## Exercise: formation energy and volume per atom across crystals that contain copper

Using VASP 6.6.1 with LDA, formation energy and volume per atom were computed for 13 crystals that contain copper, and these values make up the table below. Compared with measurement, LDA usually gives slightly smaller volumes and therefore slightly higher densities.

| crystal | structure | formation energy (eV/atom) | volume per atom (Å³) |
|---|---|---|---|
| NiCu | CsCl type | 0.08 | 10.49 |
| CuSiC | half-Heusler | 1.36 | 11.45 |
| Cu3Ir | P6_3/mmc | 0.16 | 11.84 |
| Cu3Au | P6_3/mmc | -0.04 | 12.45 |
| CuW | Cmme | 0.23 | 13.50 |
| CeMg2Cu9 | P6_3/mmc | -0.13 | 13.71 |
| LiCu2Sn | P6_3/mmc | -0.23 | 14.24 |
| Al3Cu3Pt2 | P-6m2 | -0.47 | 14.29 |
| Al8Cu3Ru | C222 | -0.25 | 14.45 |
| TlCuO | Pmmm | -0.53 | 17.55 |
| CsCu4Se3 | P4/mmm | -0.38 | 19.47 |
| Y3CuN | Pm-3m | -0.78 | 20.00 |
| AlTlCu2SeS3 | P1 | -0.56 | 20.07 |

Of all entries, AlTlCu2SeS3 shows the largest volume per atom (20.07 Å³), while NiCu shows the smallest (10.49 Å³). Next, set formation energy against volume per atom. On the whole, the crystals with a higher formation energy are those with a smaller volume per atom. Against the tendency, CuW combines a higher formation energy than NiCu (0.23 eV/atom against 0.08 eV/atom) with a volume per atom that is larger (13.50 Å³ against 10.49 Å³).